### Computed band gaps for a set of crystals that contain nitrogen

The following table collects band gaps for 13 crystals that contain nitrogen. These are calculated values, obtained with PBEsol+D3(BJ) using SIESTA. These calculations start from structures that had been relaxed with PBEsol, not with the method used for the values themselves. We should keep in mind that the mean atomic mass is taken from the formula. It is not a calculated result.

| crystal | structure | mean atomic mass (u) | band gap (eV) |
|---|---|---|---|
| Ga3AsPN | Imm2 | 54.85 | 0.0 |
| InAlN2 | Cm | 42.45 | 1.2 |
| SiGeN2O | P1 | 28.95 | 3.9 |
| Al3AsPN | Imm2 | 33.47 | 0.4 |
| ZnSnN2 | R3m | 53.03 | 0.0 |
| Si2N2O | Cmc2_1 | 20.04 | 5.1 |
| SiGeN2O | Cm | 28.95 | 3.7 |
| AlGaIn2N4 | Cm | 47.80 | 0.7 |
| Al2Ga2P3N | R3m | 37.54 | 0.0 |
| Si3Ge3N8 | P-6 | 29.59 | 3.3 |
| AlN | wurtzite | 20.49 | 4.3 |
| InAlN2 | I-42d | 42.45 | 1.5 |
| In3AsPN | Imm2 | 77.39 | 0.0 |

Crystals with a larger band gap tend to have a lower mean atomic mass. The tendency is not without exceptions. Compare AlGaIn2N4 with Al2Ga2P3N: the band gap of AlGaIn2N4, 0.7 eV, is larger than the 0.0 eV of Al2Ga2P3N, and yet the mean atomic mass of AlGaIn2N4, 47.80 u, is higher than that of Al2Ga2P3N, 37.54 u. The tendency does not hold for InAlN2 (I-42d) and Al3AsPN either. Of the two, InAlN2 (I-42d) has the larger band gap, 1.5 eV against 0.4 eV for Al3AsPN, while its mean atomic mass, 42.45 u, is higher than the 33.47 u found for Al3AsPN. If we take the 4 crystals that contain silicon, their mean band gap is 4.0 eV. For the remaining crystals it is 0.9 eV. Band gaps calculated with PBEsol+D3(BJ) are usually smaller than measured ones.